**Worked example with point defects in crystals that contain nitrogen: substitution energy and change in volume per atom**

The table below lists the substitution energy and change in volume per atom of 8 point defects in crystals that contain nitrogen, all calculated with SevenNet-l3i5 in SevenNet 0.13.0.

```
crystal  crystal structure                      defect  substitution energy (eV)  change in volume (%)
HfTiCN                 R3m   B-doped, cell of 28 atoms                      1.29                   0.7
BN             zinc blende  As-doped, cell of 54 atoms                      8.87                   3.7
InN               wurtzite   C-doped, cell of 36 atoms                      2.20                   0.3
Ge2SiN4              I-42d  In-doped, cell of 28 atoms                      1.75                   3.6
Y2C3N6                C2/m  Al-doped, cell of 33 atoms                      1.52                   0.9
Ge3N4                 P31c   C-doped, cell of 28 atoms                      2.16                   1.0
InAlN2                 R3m   C-doped, cell of 28 atoms                      3.13                   0.4
Sc3InN4               Pmmm   C-doped, cell of 32 atoms                      2.24                   0.2
```

A quick scan shows that the change in volume per atom ranges from 0.2 % for C-doped Sc3InN4 up to 3.7 % for As-doped BN. Comparing change in volume per atom and substitution energy in this table, no clear relation between the two appears.

Here every defect is neutral, and the energies assume that atoms are exchanged with the pure elements.